**Values of density of states near the Fermi level, volume per atom and density for crystals that contain antimony**

This table lists the density of states near the Fermi level, volume per atom and density of 11 crystals that contain antimony, calculated with LDA in VASP. The mean atomic mass is taken from the formula rather than from the calculations.

| crystal | mean atomic mass (u) | DOS within 0.2 eV of the Fermi level (states/eV per atom) | volume per atom (Å³) | density (g/cm³) |
|---|---|---|---|---|
| NiAuSnSb (P3m1) | 124.03 | 0.41 | 19.091 | 10.8 |
| Au2PdSn2Sb (P-4m2) | 143.26 | 0.40 | 22.237 | 10.7 |
| Al2Au2PdSb (P-4m2) | 112.68 | 0.31 | 19.446 | 9.6 |
| WSbCl (P-6m2) | 113.68 | 0.74 | 19.882 | 9.5 |
| Ni3Sn2Sb2 (C2/m) | 93.86 | 0.40 | 17.368 | 9.0 |
| CoSb2 (Pnnm) | 100.82 | 0.32 | 19.241 | 8.7 |
| CrSb2 (Pnnm) | 98.51 | 0.59 | 20.882 | 7.8 |
| In4Sb3N (Amm2) | 104.82 | 0.30 | 27.989 | 6.2 |
| InBSb2 (R3m) | 92.29 | 0.21 | 24.988 | 6.1 |
| AlBSbN (P3m1) | 43.39 | 0.25 | 15.206 | 4.7 |
| KSbP2 (Fd-3m) | 55.70 | 0.89 | 45.267 | 2.0 |

The density of states near the Fermi level ranges from 0.21 states/eV per atom for InBSb2 up to 0.89 states/eV per atom for KSbP2. Sorting by mean atomic mass doesn't bring the density of states near the Fermi level into any clear order here. Al2Au2PdSb and WSbCl nearly match in mean atomic mass (112.68 u and 113.68 u), while their values of density of states near the Fermi level, 0.31 states/eV per atom and 0.74 states/eV per atom, are clearly apart.

These calculations don't settle whether all of the crystals can be made, and some have so far appeared only on paper.